**Table of longitudinal speed of sound and shear modulus for crystals that contain aluminium**

We calculated the longitudinal speed of sound and shear modulus of 14 crystals that contain aluminium with GFN1-xTB. The runs were done in tblite. The table shows the results.

```
crystal        structure  longitudinal speed of sound (km/s)  shear modulus (GPa)
Al6AsP5             C222                                 6.8                 36.2
AlGa5As4P2            P1                                 4.7                 29.9
Al2AsP                Pm                                 6.0                 33.2
AlGa2In3As3P3       P31m                                 4.5                 25.6
Al6GaBP8              P1                                 7.1                 38.9
AlGa4InAs5P           Cm                                 4.5                 28.0
Al6SbAsP4             Cm                                 6.1                 32.9
Al8AsP7             P3m1                                 6.9                 36.3
Al4As3P               Cm                                 5.6                 30.3
Al4Ga3As3P4          R3m                                 5.6                 34.7
Al2Ga6As7P            Cm                                 4.6                 29.3
Al3BAsP3            Pmm2                                 6.9                 37.5
Al5InAs4P2          Pmm2                                 5.2                 25.7
AlGaIn3P5             Cm                                 5.2                 31.1
```

The longitudinal speed of sound and the shear modulus tend to rise together. A higher longitudinal speed of sound mostly goes with a higher shear modulus. One exception is Al6SbAsP4. It has a higher longitudinal speed of sound than Al4Ga3As3P4 (6.1 km/s against 5.6 km/s), but a lower shear modulus (32.9 GPa against 34.7 GPa). The largest value of the shear modulus is 38.9 GPa, for Al6GaBP8. The smallest is 25.6 GPa, for AlGa2In3As3P3.